### Effective hole mass, band gap and effective electron mass of crystals of four elements

Using CP2K 2026.2 and revPBE+D3(BJ), the effective hole mass, band gap and effective electron mass were calculated for 16 crystals of four elements, as listed in the table below. Before these calculations, all structures had been relaxed with PBEsol.

```
crystal	structure	hole mass (mₑ)	band gap (eV)	electron mass (mₑ)
Ba8P4H2O	I4/mmm	0.33	0.738	0.21
LiGaTeS	R3m	0.34	1.540	0.28
AlGa2In2P5	R3m	0.23	1.001	0.12
Al4GaAs4P	R3m	0.24	1.363	0.15
AlGaIn2S6	P-6m2	0.84	0.376	0.09
Ba3SrSi4N8	Cm	0.81	3.027	1.03
Al2Ga2InAs5	I-4m2	0.13	0.727	0.06
Si2As3PO14	P1	2.46	2.615	0.52
Al3Cu2AgO6	C2/m	1.48	1.648	0.62
Ba8As4H2O	I4/mmm	0.31	0.740	0.33
Sr3MgHF7	Amm2	2.78	4.595	1.40
La2AlGaO6	I4/m	1.22	3.463	0.52
Al3GaInSb5	Imm2	0.12	0.688	0.06
Al3GaInP5	Imm2	0.32	1.508	0.38
Al3GaInAs5	Imm2	0.18	1.033	0.08
MgCd3Se2S2	Amm2	0.32	1.321	0.14
```

Sr3MgHF7 has the largest effective hole mass in the table, at 2.78 mₑ, and Al3GaInSb5 the smallest, at 0.12 mₑ. The effective electron mass mostly rises along with the effective hole mass. AlGaIn2S6 does not fit this tendency. Its effective hole mass is larger than that of Ba8As4H2O (0.84 mₑ against 0.31 mₑ), yet its effective electron mass is smaller (0.09 mₑ against 0.33 mₑ). In the series Al3GaInP5 0.32 mₑ, Al3GaInAs5 0.18 mₑ, Al3GaInSb5 0.12 mₑ, only one element changes, moving down its group, and the effective hole mass goes down at every step.